The table lists the minimum direct gap and mean nearest-neighbour distance of 11 films with (100) faces that contain carbon, calculated with PBE in GPAW 26.7.0.

| crystal | crystal structure | film | minimum direct gap (eV) | mean nearest-neighbour distance (Å) |
|---|---|---|---|---|
| Si3GeC2(100) | C2 | 10.2 Å | 0.214 | 1.974 |
| Ge5C(100) | Imm2 | 3.8 Å | 0.905 | 2.093 |
| Si2GeC(100) | Pmn2_1 | 8.6 Å | 0.767 | 2.007 |
| CO2(100) | P4_12_12 | 6.1 Å | 5.057 | 1.291 |
| CaSc2CO2(100) | I4/mmm | 3.9 Å | 0.509 | 2.100 |
| Si2PbC3(100) | Imm2 | 6.5 Å | 0.580 | 1.896 |
| Si2C(100) | Imm2 | 6.5 Å | 0.541 | 1.922 |
| Si3Ge2C(100) | Imm2 | 3.6 Å | 1.254 | 1.999 |
| CaPbB4C4(100) | I422 | 5.4 Å | 0.749 | 1.682 |
| Si2Ge2SnC(100) | Imm2 | 3.8 Å | 1.113 | 2.057 |
| Si3C(100) | Fmm2 | 10.2 Å | 0.609 | 1.893 |

CO2(100) has the largest minimum direct gap in the table (5.057 eV), Si3GeC2(100) the smallest minimum direct gap (0.214 eV). No clear link between mean nearest-neighbour distance and minimum direct gap appears here.